## Worked example: defect formation energy, outward shift of the neighbours and maximum gap near the Fermi level of silicon vacancies

The table holds calculated defect formation energy, outward shift of the neighbours and maximum gap near the Fermi level for 9 silicon vacancies. The method was PBEsol, and the program was the unnamed code.

| crystal | crystal structure | defect | defect formation energy (eV) | mean outward shift of neighbours (Å) | max. gap near the Fermi level (eV) |
|---|---|---|---|---|---|
| Si | Cmcm | Si vacancy (site 3 of 3), cell of 59 atoms | 3.243 | -0.29 | 0.314 |
| SiC4 | R-3m | Si vacancy, cell of 69 atoms | 5.505 | -0.13 | 0.885 |
| SiC | P6_3mc | Si vacancy (site 2 of 2), cell of 31 atoms | 6.668 | 0.26 | 0.687 |
| LaTaSi2O8 | I-4m2 | Si vacancy (site 2 of 2), cell of 47 atoms | 8.428 | -0.19 | 2.225 |
| TiSi2O6 | C222 | Si vacancy, cell of 35 atoms | 13.228 | -0.30 | 2.655 |
| YTaSi2O8 | I-4m2 | Si vacancy (site 1 of 2), cell of 35 atoms | 10.957 | -0.26 | 2.027 |
| ScInSi2O7 | C2 | Si vacancy, cell of 32 atoms | 15.492 | 0.36 | 2.789 |
| Ge2SiN4 | Cc | Si vacancy, cell of 27 atoms | 10.402 | 0.12 | 1.741 |
| TiSiN2O | Cc | Si vacancy, cell of 29 atoms | 9.963 | 0.31 | 1.263 |

Crystals with a higher defect formation energy mostly have a larger maximum gap near the Fermi level as well. The trend fails for the Si vacancy in Ge2SiN4 and the Si vacancy in LaTaSi2O8. Their defect formation energy values are 10.402 eV and 8.428 eV. Their maximum gap near the Fermi level values are 1.741 eV and 2.225 eV. The maximum gap near the Fermi level of the Si vacancy in Ge2SiN4 is smaller, although its defect formation energy is higher. The defect energies are for neutral defects. Atoms that are added or removed are exchanged with the pure elements.